# Results for crystals of space group I-42m: minimum direct gaps

We calculated the minimum direct gaps of 8 crystals of space group I-42m with LDA, running SIESTA, and the values are set out in the table below. The atomic positions and cells had been relaxed with PBE before the present calculations were made. The mean atomic mass was not a result of the calculations. It followed directly from the formula.

\begin{tabular}{lrr}
\hline
crystal & minimum direct gap (eV) & mean atomic mass (u) \\
\hline
Li3PS4 & 2.661 & 22.5 \\
ZnAl2Se4 & 1.826 & 62.2 \\
Sc2ZnSe4 & 2.050 & 67.3 \\
ZnGa2Se4 & 0.846 & 74.4 \\
Y2ZnSe4 & 1.617 & 79.9 \\
ZnIn2Se4 & 0.652 & 87.3 \\
GaHgSe2 & 0.634 & 107.1 \\
Tl2CdSnTe4 & 0.495 & 143.8 \\
\hline
\end{tabular}

Among the crystals of the table, Li3PS4 had the largest minimum direct gap, at 2.661 eV, and Tl2CdSnTe4 the smallest, at 0.495 eV. Where the mean atomic mass was higher, the minimum direct gap was mostly smaller. This did not hold for Sc2ZnSe4 and ZnAl2Se4. The mean atomic mass of Sc2ZnSe4 was higher (67.3 u against 62.2 u), while its minimum direct gap was larger (2.050 eV against 1.826 eV). The series ZnAl2Se4 1.826 eV, ZnGa2Se4 0.846 eV, ZnIn2Se4 0.652 eV showed a steady fall of the minimum direct gap as one element was replaced by the next one down its group.